## Results for crystals of the Cu3Au type: maximum zone-centre phonon frequency without LO shift and Fermi velocity

I ran rev-vdW-DF2 calculations in CP2K 2026.2 for 7 crystals of the Cu3Au type, and the table gives the resulting maximum zone-centre phonon frequency without LO shift and Fermi velocity.

```
crystal  max. phonon at Γ, no LO shift (cm⁻¹)  mean Fermi velocity (×10⁵ m/s)
Al3Rh                                  346.26                             6.3
Sc3Zn                                  265.01                             1.8
TaRh3                                  227.77                             5.2
ScPd3                                  212.73                             3.7
HfRh3                                  205.46                             4.2
YPt3                                   200.16                             3.9
ZnAg3                                  167.71                            12.5
```

In this set of crystals, the Fermi velocity and the maximum zone-centre phonon frequency without LO shift do not appear to be related in any clear way. Of the crystals listed, Al3Rh has the highest maximum zone-centre phonon frequency without LO shift, at 346.26 cm⁻¹, while ZnAg3 has the lowest, at 167.71 cm⁻¹.